### The density, volume per atom and formation energy of crystals of four elements, as calculated

The table below gives the density, volume per atom and formation energy of 7 crystals of four elements, as calculated with MACE-MPA-0 in MACE 0.3.16. Unlike the other columns, the mean atomic mass follows from the formula and not from the calculations.

| crystal | structure | density (g/cm³) | volume per atom (Å³) | formation energy (eV/atom) | mean atomic mass (u) |
|---|---|---|---|---|---|
| Na2NbSbO6 | R3 | 4.37 | 13.5 | -2.1548 | 35.7 |
| LiLa2TaO6 | P2_1/c | 7.01 | 13.3 | -3.2990 | 56.2 |
| SnPb2SeS2 | I4mm | 6.78 | 27.6 | -0.4958 | 112.7 |
| Li2Nb2PbO7 | I4/mmm | 5.76 | 12.5 | -2.4023 | 43.2 |
| InSb3Se2O4 | Amm2 | 6.81 | 17.1 | -1.0313 | 70.2 |
| Ba8P4H2O | I4/mmm | 4.54 | 30.2 | -1.0816 | 82.7 |
| Ba3CaNb2O9 | P-3m1 | 5.65 | 15.3 | -3.0425 | 52.1 |

The volume per atom and the formation energy broadly rise together: the crystals with a larger volume per atom mostly have a higher formation energy. Against this tendency, LiLa2TaO6 has a larger volume per atom than Li2Nb2PbO7 (13.3 Å³ against 12.5 Å³) and still a lower formation energy (-3.2990 eV/atom against -2.4023 eV/atom). Na2NbSbO6 and LiLa2TaO6 have nearly the same volume per atom (13.5 Å³ and 13.3 Å³), but clearly different formation energies: -2.1548 eV/atom and -3.2990 eV/atom. The formation energy is highest for SnPb2SeS2 (-0.4958 eV/atom) and lowest for LiLa2TaO6 (-3.2990 eV/atom). The mean formation energy is -2.5332 eV/atom among the 3 crystals that contain niobium and -1.4769 eV/atom among the others.